**Crystals that contain arsenic: elastic constant C44, elastic constant C12, elastic constant C33 and density**

The elastic constant C44, elastic constant C12, elastic constant C33 and density shown here for 9 crystals that contain arsenic were not measured but calculated, with MACE-MPA-0 as implemented in MACE. Whether all of these crystals could be prepared was not shown by the calculations, and several existed only in theory.

```
crystal      structure  C44 (GPa)  C12 (GPa)  C33 (GPa)  density (g/cm³)
NaAs            P4/mmm      15.34      24.27        111              3.9
In4CdAs4Se         R3m      16.12      36.40         90              5.3
Al3Ga5As4P4        R3m      34.84      55.39        147              4.0
Ga2InAs2P        I-4m2      41.51      26.20         96              4.9
Sr2Mg3As2O2     I4/mmm      43.63      51.80        100              4.3
Ni2SbAs          P-6m2      52.86     104.58        184              8.1
LaRu3As2        P6/mmm      65.08      86.93        329              9.2
MoAs            I4_1md      86.40     171.16        207              8.9
Sr2VAsO6        P4/mmm      91.90     101.57        227              5.4
```

The highest elastic constant C12 in the table was found for MoAs (171.16 GPa), the lowest for NaAs (24.27 GPa). In most cases, a higher elastic constant C12 was accompanied by a higher elastic constant C44. An exception to this tendency was In4CdAs4Se: its elastic constant C12 was higher than that of Ga2InAs2P (36.40 GPa against 26.20 GPa), yet its elastic constant C44 was lower (16.12 GPa against 41.51 GPa).